Listed here are 15 films with (100) faces together with their work function, density of states near the Fermi level and surface energy, as calculated in VASP at the PBEsol level.

```
crystal         crystal structure    film  work function (eV)  DOS within 0.2 eV of the Fermi level (states/eV per atom)  surface energy (J/m²)
V2Ga5(100)                 P4/mbm   4.4 Å               4.442                                                      1.163                  1.846
CaNi2Ge2(100)              I4/mmm   6.1 Å               3.894                                                      0.540                  1.351
ZrHfCu(100)                  I4mm   4.7 Å               3.616                                                      1.386                  2.111
RhO2(100)                  rutile   8.9 Å               6.356                                                      0.864                  1.807
Ti5NbN6(100)                 C2/m  12.7 Å               3.130                                                      0.412                  1.518
Hf2Mo2CN(100)                Cmmm   7.0 Å               3.773                                                      0.929                  2.365
YRu2P2(100)                I4/mmm  10.0 Å               4.252                                                      0.491                  2.139
CoRuSiGe(100)                P2_1   9.3 Å               4.540                                                      0.602                  1.849
CoNiIrSi6(100)               Imm2   5.7 Å               4.933                                                      0.421                  1.730
MgAg3(100)                 I4/mmm   8.1 Å               4.117                                                      0.321                  1.107
HfH2(100)                  I4/mmm   6.9 Å               3.259                                                      0.331                  2.125
NiSi(100)                    Pmmn   8.9 Å               4.835                                                      0.397                  1.801
ZrTiSi2(100)               P2_1/m   5.1 Å               3.816                                                      0.683                  2.026
BaIn4(100)                 I4/mmm   7.4 Å               3.854                                                      0.732                  0.610
GaMoAs(100)                  I4mm   8.2 Å               4.521                                                      0.624                  2.037
```

The work function and the surface energy do not appear to be related in any consistent way here.